Change in volume per atom, distance to the site's neighbours and substitution energy across point defects in crystals that contain selenium

The table lists the change in volume per atom, distance to the site's neighbours and substitution energy of 8 point defects in crystals that contain selenium, calculated with PBE in VASP 6.6.1.

<table>
<tr><th>crystal</th><th>crystal structure</th><th>defect</th><th>change in volume (%)</th><th>mean distance to neighbours (Å)</th><th>substitution energy (eV)</th></tr>
<tr><td>PdSe2</td><td>Pa-3</td><td>P-doped, cell of 24 atoms</td><td>-1.4</td><td>2.419</td><td>-0.15</td></tr>
<tr><td>Zn2Hg2SeS3</td><td>P3m1</td><td>Cd-doped, cell of 48 atoms</td><td>1.0</td><td>2.621</td><td>0.06</td></tr>
<tr><td>Mg2TeSe</td><td>P-4m2</td><td>Br-doped, cell of 32 atoms</td><td>-0.4</td><td>2.817</td><td>0.62</td></tr>
<tr><td>MnSe</td><td>NiAs type</td><td>Ag-doped, cell of 36 atoms</td><td>0.7</td><td>2.780</td><td>0.97</td></tr>
<tr><td>Zn4TeSe3</td><td>P-43m</td><td>In-doped, cell of 32 atoms</td><td>2.5</td><td>2.789</td><td>1.24</td></tr>
<tr><td>AlAgSe2</td><td>I-42d</td><td>Sn-doped, cell of 32 atoms</td><td>2.6</td><td>2.723</td><td>1.91</td></tr>
<tr><td>BaMgSe2</td><td>R-3m</td><td>P-doped, cell of 28 atoms</td><td>-0.4</td><td>2.791</td><td>2.65</td></tr>
<tr><td>ScSe</td><td>I4/mmm</td><td>I-doped, −1.6% biaxial strain in the (001) plane, cell of 32 atoms</td><td>1.0</td><td>2.942</td><td>2.66</td></tr>
</table>

In terms of substitution energy, I-doped ScSe (2.66 eV) and P-doped PdSe2 (-0.15 eV) mark the two ends of the range. In general, the distance to the site's neighbours is larger where the substitution energy is higher, although the trend is not strict. The tendency does not hold for Sn-doped AlAgSe2 compared with Br-doped Mg2TeSe. Although the substitution energy of Sn-doped AlAgSe2 is higher, 1.91 eV as opposed to 0.62 eV, its distance to the site's neighbours of 2.723 Å is smaller than the 2.817 Å of Br-doped Mg2TeSe. The defect energies refer to neutral defects and to atoms exchanged with the pure elements.